## A table of films that contain lead and their band gap and surface energy

For a first look at films that contain lead, the table shows the band gap and surface energy of 15 of them, as calculated with PBE in GPAW.

| crystal | crystal structure | film | band gap (eV) | surface energy (J/m²) |
|---|---|---|---|---|
| Hf2SiPb(100) | Pmn2_1 | 5.9 Å | 0.000 | 1.22 |
| SiGe2Pb(11-20) | R3m | 12.7 Å | 0.000 | 0.56 |
| SrCa2MgPb2(100) | Pmn2_1 | 10.2 Å | 0.000 | 0.55 |
| Na2MgPb(10-10) | P6_3/mmc | 8.9 Å | 0.000 | 0.54 |
| SiGe2Pb3(11-20) | P3m1 | 9.0 Å | 0.000 | 0.53 |
| GePb(110) | zinc blende | 9.1 Å | 0.000 | 0.50 |
| PbBi(110) | P4/mmm | 10.0 Å | 0.000 | 0.38 |
| PbAs2O6(11-20) | P-31m | 5.0 Å | 3.280 | 0.35 |
| HgPtPb4(100) | I422 | 15.1 Å | 0.000 | 0.31 |
| PbS(110) | rock salt | 8.5 Å | 1.392 | 0.23 |
| SnPbTe2(11-20) | R-3m | 9.2 Å | 0.739 | 0.20 |
| PbSnS2(11-20) | R-3m | 8.4 Å | 1.127 | 0.15 |
| ZnPbSeS(10-10) | P6_3mc | 10.2 Å | 1.293 | 0.14 |
| CdPbTeSe(11-20) | R3m | 4.4 Å | 2.006 | 0.09 |
| Pb3TeSeS(010) | Imm2 | 6.3 Å | 1.259 | 0.08 |

The highest surface energy belongs to Hf2SiPb(100) (1.22 J/m²), and the lowest to Pb3TeSeS(010) (0.08 J/m²). Crystals with a higher surface energy mostly have a smaller band gap.

The trend is not followed by PbAs2O6(11-20) and PbSnS2(11-20). The surface energy of PbAs2O6(11-20) is higher (0.35 J/m², against 0.15 J/m² for PbSnS2(11-20)), while the band gap of PbAs2O6(11-20), at 3.280 eV, is larger than the 1.127 eV of PbSnS2(11-20). If you take only the 3 crystals that contain silicon, their surface energy averages 0.77 J/m², compared with 0.29 J/m² for the rest.